The table below lists the substitution energy and gap between filled and empty levels of 9 caesium-doped crystals, all calculated with PBEsol in GPAW.

```
crystal   crystal structure                      defect  substitution energy (eV)  gap between filled and empty levels (eV)
BaB6                  Pm-3m  Cs-doped, cell of 28 atoms                     3.843                                      0.00
RbMo3Te3             P6_3/m  Cs-doped, cell of 28 atoms                    -0.124                                      0.00
Ba3AlAs3               Cmce  Cs-doped, cell of 28 atoms                     2.087                                      0.00
AgCl              rock salt  Cs-doped, cell of 32 atoms                    -3.101                                      0.98
Rb2SnBr6              Fm-3m  Cs-doped, cell of 36 atoms                    -0.232                                      1.15
Rb3CuO2              P2_1/c  Cs-doped, cell of 24 atoms                    -0.029                                      1.53
K2SnCl6              P2_1/c  Cs-doped, cell of 36 atoms                    -0.179                                      2.74
K2NaCl3               P-3m1  Cs-doped, cell of 24 atoms                     0.226                                      4.92
K3NaS2O8              P-3m1  Cs-doped, cell of 42 atoms                     0.403                                      5.42
```

Knowing the substitution energy of a crystal here does not tell you much about its gap between filled and empty levels, since the two are not related in any obvious way. Cs-doped BaB6 shows the highest substitution energy in this set, 3.843 eV, and Cs-doped AgCl the lowest, -3.101 eV.

We consider only neutral defects, with energies taken for atoms exchanged with the pure elements.